### Calculated substitution energy and distance to the site's neighbours of point defects in crystals that contain zinc

The substitution energy and distance to the site's neighbours of 10 point defects in crystals that contain zinc were computed with PET-OMat-S. UPET was used for all runs, and the table shows the results.

```
crystal	crystal structure	defect	substitution energy (eV)	mean distance to neighbours (Å)
Mg3ZnO4	Cmmm	Ga-doped, cell of 32 atoms	1.49	2.19
Zn2Al3	Immm	In-doped, cell of 35 atoms	0.58	2.95
Mg2Zn2SeS3	P3m1	Sb-doped, +1.6% biaxial strain in the (0001) plane, cell of 32 atoms	2.41	2.57
ZnI2	–	Br-doped, sheet, cell of 36 atoms	-0.45	2.48
ZnCdSe2	P3m1	Bi-doped, cell of 32 atoms	2.61	2.77
Ti2Zn	I4/mmm	Cu-doped, cell of 27 atoms	0.18	2.83
Cu2ZnSnSe4	I-42m	V-doped, cell of 32 atoms	-0.12	2.40
LiZn3CdPt3	P-4m2	Ag-doped, cell of 32 atoms	1.28	2.80
NaZnSb	P4/nmm	Ag-doped, cell of 24 atoms	0.11	2.88
ZnSnAs2	I-42d	In-doped, cell of 32 atoms	0.24	2.67
```

No clear link between the substitution energy and the distance to the site's neighbours appears in these results. The distance to the site's neighbours ranges from 2.19 Å for Ga-doped Mg3ZnO4 to 2.95 Å for In-doped Zn2Al3. Each defect is neutral. Its energy is given for atoms exchanged with the pure elements.